The workflow computed distance to the site's neighbours and change in volume per atom for 15 iodine-doped crystals that contain tellurium. It used r2SCAN as the method and the unnamed code as the program. The results are collected in the following table.

| crystal | crystal structure | defect | mean distance to neighbours (Å) | change in volume (%) |
|---|---|---|---|---|
| Zn3Cd3TeSe5 | P3m1 | I-doped, cell of 36 atoms | 2.98 | 3.23 |
| PdTe | NiAs type | I-doped, cell of 32 atoms | 2.93 | 0.77 |
| Cd7HgTe2Se6 | Amm2 | I-doped, cell of 32 atoms | 3.05 | 3.04 |
| GaInTe2 | I4/mcm | I-doped, cell of 32 atoms | 2.79 | 1.72 |
| Hf5Te4 | I4/m | I-doped, cell of 27 atoms | 2.98 | -0.09 |
| TlAgTe | Pnma | I-doped, cell of 24 atoms | 3.23 | 1.76 |
| GeSb2Te4 | R3m | I-doped, cell of 28 atoms | 3.23 | 1.48 |
| Te | P3_221 | I-doped, cell of 27 atoms | 3.32 | 0.21 |
| ThBaTe4 | C2/m | I-doped, cell of 36 atoms | 3.31 | 0.36 |
| Pt3Te4 | R-3m | I-doped, cell of 28 atoms | 2.81 | 1.02 |
| HgTe | zinc blende | I-doped, cell of 32 atoms | 3.20 | 2.16 |
| Hg4TeS3 | P-43m | I-doped, cell of 32 atoms | 3.05 | 1.33 |
| ZrTe | WC type | I-doped, cell of 36 atoms | 2.96 | 0.17 |
| CdCu2SnTe2Se2 | Fmm2 | I-doped, cell of 32 atoms | 2.87 | 1.14 |
| Cd3Hg3Te4Se2 | Cm | I-doped, cell of 24 atoms | 3.16 | 4.27 |

The change in volume per atom ranges from -0.09 % for I-doped Hf5Te4 to 4.27 % for I-doped Cd3Hg3Te4Se2. In this table, the change in volume per atom and the distance to the site's neighbours show no clear relation. Of the crystals in the table, 4 contain selenium. Their mean change in volume per atom is 2.92 %. For the rest the mean is 0.99 %.